# On the density of states near the Fermi level, formation energy and Poisson's ratio of crystals of space group P-6m2

We calculated the density of states near the Fermi level, formation energy and Poisson's ratio of 12 crystals of space group P-6m2 with r2SCAN, running the unnamed code, and the values are set out in the table below.

```
crystal    DOS within 0.2 eV of the Fermi level (states/eV per atom)  formation energy (eV/atom)  Poisson's ratio
ThLuAl6                                                          0.2                      -0.415            0.253
Hf3MoN4                                                          0.5                      -1.375            0.304
HfNb2VN4                                                         0.2                      -1.357            0.250
TaCo6W                                                           0.9                       0.018            0.282
TiNb2CN2                                                         0.7                      -1.065            0.269
TiCo6W                                                           0.8                      -0.007            0.277
Zr2HfNbN4                                                        0.4                      -1.720            0.257
NiRu3                                                            0.9                       0.084            0.283
Ni2SeS                                                           0.6                      -0.296            0.456
TiAl2Cu                                                          0.4                      -0.259            0.233
Mo2GeC                                                           0.4                       0.001            0.254
WMo2C3                                                           0.2                      -0.221            0.213
```

Where the Poisson's ratio was higher, the density of states near the Fermi level was mostly higher too. This did not hold for Hf3MoN4 and TiCo6W. The Poisson's ratio of Hf3MoN4 was higher (0.304 against 0.277), while its density of states near the Fermi level was lower (0.5 states/eV per atom against 0.8 states/eV per atom).

A further exception was Ni2SeS. Its Poisson's ratio (0.456) was higher than that of TaCo6W (0.282), yet its density of states near the Fermi level (0.6 states/eV per atom) was lower than the 0.9 states/eV per atom found for TaCo6W. The highest Poisson's ratio in the table was that of Ni2SeS, 0.456, and the lowest was that of WMo2C3, 0.213.